## Results for crystals of space group P-31m: density and mean nearest-neighbour distance

The table lists the density and mean nearest-neighbour distance of 10 crystals of space group P-31m, as calculated with PBE in VASP 6.6.1. No calculation is involved in the mean atomic mass, which is fixed by the formula.

| crystal | density (g/cm³) | mean nearest-neighbour distance (Å) | mean atomic mass (u) |
|---|---|---|---|
| Au5Pb2O6 | 11.82 | 2.1534 | 115 |
| ZrW5N6 | 14.38 | 2.1988 | 91 |
| Ta5MoN6 | 13.92 | 2.2291 | 90 |
| PbSb2O6 | 6.61 | 2.0889 | 61 |
| HgSb2O6 | 7.17 | 2.0687 | 60 |
| HgAs2O6 | 6.81 | 1.9300 | 50 |
| Na5Pb2O6 | 4.87 | 2.2045 | 48 |
| BaNb2O6 | 4.83 | 2.0837 | 47 |
| TiCr2Mo3N6 | 7.67 | 2.0982 | 44 |
| Sc6GaIn2N9 | 5.49 | 2.2389 | 39 |

Where the density is higher, the mean atomic mass is usually higher too. An exception is seen for TiCr2Mo3N6 and PbSb2O6: TiCr2Mo3N6 has the higher density of the two (7.67 g/cm³ against 6.61 g/cm³), yet its mean atomic mass is lower (44 u against 61 u). Although its atoms are heavier on average than those of TiCr2Mo3N6, PbSb2O6 is the less dense crystal. Each atom takes up more room (15.250 Å³ against 9.444 Å³), and density is the mean atomic mass divided by the volume per atom. The 4 crystals that contain nitrogen have a mean density of 10.37 g/cm³, against 7.02 g/cm³ for the remaining crystals. The density ranges from 4.83 g/cm³ for BaNb2O6 to 14.38 g/cm³ for ZrW5N6.